### Minimum direct gap, longitudinal speed of sound and effective hole mass across crystals that contain phosphorus

Calculated minimum direct gap, longitudinal speed of sound and effective hole mass for 7 crystals that contain phosphorus follow. Method: PBE, program: CP2K.

| crystal | structure | minimum direct gap (eV) | longitudinal speed of sound (km/s) | hole mass (mₑ) |
|---|---|---|---|---|
| InBSbP | R3m | 0.583 | 4.99 | 0.13 |
| AlIn3P4 | P-43m | 1.008 | 5.21 | 0.20 |
| LuNiP | half-Heusler | 1.097 | 4.58 | 0.21 |
| Al3Ga2InP6 | P31m | 1.553 | 6.43 | 0.29 |
| Al2InP3 | P3m1 | 1.703 | 6.34 | 0.30 |
| GaBP2 | P3m1 | 0.932 | 7.55 | 0.31 |
| Al4AsP3 | P-4m2 | 1.580 | 7.26 | 0.33 |

Longitudinal speed of sound ranges from 4.58 km/s for LuNiP to 7.55 km/s for GaBP2. Effective hole mass and longitudinal speed of sound tend to rise together: where effective hole mass is larger, longitudinal speed of sound is usually higher. LuNiP and InBSbP break the pattern. Effective hole mass: 0.21 mₑ for LuNiP, 0.13 mₑ for InBSbP. Longitudinal speed of sound: 4.58 km/s for LuNiP, 4.99 km/s for InBSbP, so the longitudinal speed of sound of LuNiP is lower.